### Crystals that contain tellurium compared by volume per atom and elastic constant C44

Tabulated are calculated volume per atom and elastic constant C44 (Stillinger-Weber, LAMMPS) for 19 crystals that contain tellurium.

```
crystal	volume per atom (Å³)	C44 (GPa)
CdHg3Te4 (P-43m)	33.8	18.96
HgTe (zinc blende)	33.7	17.55
Cd4Hg4Te7Se (P3m1)	33.0	16.17
ZnCd2Hg3Te6 (P3m1)	32.8	14.32
Cd5Te4Se (I-4m2)	32.7	25.29
CdHg2Te2Se (P3m1)	31.9	15.69
Cd2HgTe2Se (I-4m2)	31.7	24.01
Cd4Hg2Te3Se3 (P3m1)	30.7	19.36
Cd2HgTe2S (P3m1)	30.7	19.75
Hg4TeSe3 (P3m1)	29.5	15.70
Zn2Cd2Te3Se (P3m1)	29.5	21.93
ZnCd4Te3S2 (R3m)	29.0	23.23
Cd5TeSe2S2 (I-4m2)	27.6	35.45
Hg3TeS2 (P3m1)	27.6	17.67
Cd2Hg2TeS3 (P3m1)	26.9	23.61
Hg5TeS4 (I-4m2)	26.6	25.74
Zn2Cd2TeSe2S (P3m1)	25.8	28.59
Zn6Te3SeS2 (P31m)	24.7	28.21
Zn2TeS (R3m)	24.3	28.07
```

Where the elastic constant C44 is higher, the volume per atom is usually smaller. Cd5Te4Se and Hg3TeS2 run against this trend. The elastic constant C44 of Cd5Te4Se is higher (25.29 GPa against 17.67 GPa), but its volume per atom is larger (32.7 Å³ against 27.6 Å³). Averaged over the 9 crystals that contain sulfur, the volume per atom is 27.0 Å³. The remaining crystals average 31.9 Å³. Extremes of volume per atom: CdHg3Te4 at 33.8 Å³ and Zn2TeS at 24.3 Å³.